Density and band gap in a set of crystals that contain yttrium

For 8 crystals that contain yttrium, the density and band gap were calculated with r2SCAN, using VASP 6.6.1, and are listed in the table.

```json
[
  {"crystal": "YScGa2N4", "structure": "P4mm", "density (g/cm³)": 5.9, "band gap (eV)": 0.91},
  {"crystal": "Y2TaNbO8", "structure": "P-1", "density (g/cm³)": 6.1, "band gap (eV)": 2.84},
  {"crystal": "La4Y2O9", "structure": "C2/m", "density (g/cm³)": 6.3, "band gap (eV)": 4.23},
  {"crystal": "Y3AlIn2N6", "structure": "P4mm", "density (g/cm³)": 6.4, "band gap (eV)": 0.94},
  {"crystal": "ThYNi4B4C2", "structure": "Cmmm", "density (g/cm³)": 7.7, "band gap (eV)": 0.00},
  {"crystal": "ThY", "structure": "P4/mmm", "density (g/cm³)": 8.2, "band gap (eV)": 0.00},
  {"crystal": "Y2MgAu2Sn", "structure": "P3m1", "density (g/cm³)": 8.4, "band gap (eV)": 0.00},
  {"crystal": "YHg", "structure": "R-3m", "density (g/cm³)": 8.6, "band gap (eV)": 0.00}
]
```

Crystals with a larger band gap tend to have a lower density. Compare La4Y2O9 with YScGa2N4: the band gap is 4.23 eV for La4Y2O9 and 0.91 eV for YScGa2N4, so La4Y2O9 has the larger band gap. Its density, however, is higher, 6.3 g/cm³ against 5.9 g/cm³.